### Crystals that contain carbon: phonon-limited resistivity at 300 K and longitudinal speed of sound

Below are the phonon-limited resistivity at 300 K and longitudinal speed of sound of 10 crystals that contain carbon. Each value comes from a PBEsol calculation carried out in the unnamed code.

| crystal | structure | resistivity from phonons at 300 K (μΩ cm) | longitudinal speed of sound (km/s) |
|---|---|---|---|
| V4C3O | Cmmm | 33.7 | 9.564 |
| TaVC2 | R3m | 31.2 | 6.083 |
| TiVCN | P3m1 | 25.1 | 9.338 |
| ZrHfCO | P4/mmm | 20.5 | 6.396 |
| ZrHf3CN3 | Amm2 | 12.5 | 6.490 |
| HfTaNb2C4 | P4/mmm | 18.4 | 7.422 |
| TaNb2MoC2 | P3m1 | 22.4 | 6.480 |
| TiAlWC | P6_3mc | 22.0 | 6.551 |
| NbAlMoC | P-6m2 | 20.4 | 7.250 |
| Ti4CN3 | I4/mmm | 15.0 | 10.267 |

Among these crystals, ZrHf3CN3 has the lowest phonon-limited resistivity at 300 K, 12.5 μΩ cm, and V4C3O the highest, 33.7 μΩ cm. For these crystals, there is no evident connection between the phonon-limited resistivity at 300 K and the longitudinal speed of sound.